We calculated the maximum instantaneous d-shell moment and maximum lasting d-shell moment for 17 crystals of space group F-43m with PBEsol+DMFT in w2dynamics 1.1.5 on the bands of Quantum ESPRESSO 7.5, and the results are listed below. Keep in mind that the structures were first relaxed with r2SCAN, and only then were the values calculated with another method. The DMFT results are for the paramagnetic state at 600 K.

```
crystal   max. instantaneous moment of a d shell (μB)  max. lasting moment of a d shell (μB)
ZrNi4Cu                                           1.0                                    0.1
ZrInNi4                                           1.0                                    0.1
LiLuRhSb                                          1.1                                    0.0
LiCoIrSi                                          1.3                                    0.1
HfAlIrRu                                          1.4                                    0.0
HfInIrRu                                          1.4                                    0.0
ZrAl2Ru                                           1.5                                    0.0
TiAlIrRu                                          1.5                                    0.0
TiAl2Ru                                           1.6                                    0.0
TiIrWMo                                           1.7                                    0.1
TiMnAlPt                                          1.8                                    0.1
TiNbCo4                                           1.8                                    0.3
VMnGaNi                                           2.0                                    0.5
Fe2PtSi                                           2.7                                    2.5
Fe2CoSn                                           2.8                                    2.6
Fe2IrSn                                           2.8                                    2.7
MnCoIrGe                                          3.7                                    3.6
```

On average, the maximum instantaneous d-shell moment is 2.8 μB for the 3 crystals that contain iron and 1.6 μB for the remaining ones. There is a tendency here: a larger maximum lasting d-shell moment usually goes along with a larger maximum instantaneous d-shell moment. Here is one case that does not fit: the maximum lasting d-shell moment is 0.1 μB for ZrNi4Cu and 0.0 μB for ZrAl2Ru, while the maximum instantaneous d-shell moment is 1.0 μB for ZrNi4Cu and 1.5 μB for ZrAl2Ru, so ZrNi4Cu has the smaller maximum instantaneous d-shell moment of the two.